Table of transverse speed of sound, elastic constant C12 and longitudinal speed of sound: crystals of two elements

This table holds the transverse speed of sound, elastic constant C12 and longitudinal speed of sound of 7 crystals of two elements. All values were computed in the unnamed code at the r2SCAN+D3(BJ)-ATM level.

| crystal | transverse speed of sound (km/s) | C12 (GPa) | longitudinal speed of sound (km/s) |
|---|---|---|---|
| GeO2 (rutile) | 4.9 | 193 | 8.5 |
| ZrC (rock salt) | 5.1 | 111 | 8.4 |
| Al2O3 (R-3c) | 6.5 | 165 | 11.0 |
| SnO2 (rutile) | 3.8 | 180 | 7.0 |
| InAs (zinc blende) | 2.3 | 47 | 4.2 |
| RuSe2 (Pa-3) | 3.6 | 59 | 6.0 |
| InP (zinc blende) | 2.7 | 56 | 4.9 |

- The highest elastic constant C12 in the set belongs to GeO2 at 193 GPa, the lowest to InAs at 47 GPa.
- In most cases a crystal whose elastic constant C12 is higher than another's also has a longitudinal speed of sound that is higher.
- This does not hold for GeO2 against Al2O3. With 193 GPa its elastic constant C12 is higher than the 165 GPa of Al2O3, but its longitudinal speed of sound is lower: 8.5 km/s compared with 11.0 km/s.